# Crystals of space group Cmmm that contain cobalt, mean nearest-neighbour distance and Young's modulus

For each of 9 crystals of space group Cmmm that contain cobalt, the table gives mean nearest-neighbour distance and Young's modulus. These are MEAM results obtained with LAMMPS.

| crystal | mean nearest-neighbour distance (Å) | Young's modulus (GPa) |
|---|---|---|
| Fe7Co5Ni2 | 2.4655 | 137 |
| Fe4Co3Ni | 2.4666 | 187 |
| MnCo3 | 2.4305 | 143 |
| Cr5Co | 2.4318 | 206 |
| FeCoNi2 | 2.4996 | 217 |
| MnCo2Ni5 | 2.4863 | 217 |
| MnFe2Co3 | 2.4467 | 185 |
| Fe7Co | 2.4651 | 211 |
| CoNi3 | 2.4909 | 247 |

Crystals with a higher Young's modulus mostly have a larger mean nearest-neighbour distance as well. The tendency does not hold for Cr5Co and Fe7Co5Ni2. Although the Young's modulus of Cr5Co (206 GPa) is higher than that of Fe7Co5Ni2 (137 GPa), its mean nearest-neighbour distance (2.4318 Å) is smaller than that of Fe7Co5Ni2 (2.4655 Å). Likewise, Fe7Co has a higher Young's modulus than Fe4Co3Ni (211 GPa against 187 GPa) and still a smaller mean nearest-neighbour distance (2.4651 Å against 2.4666 Å).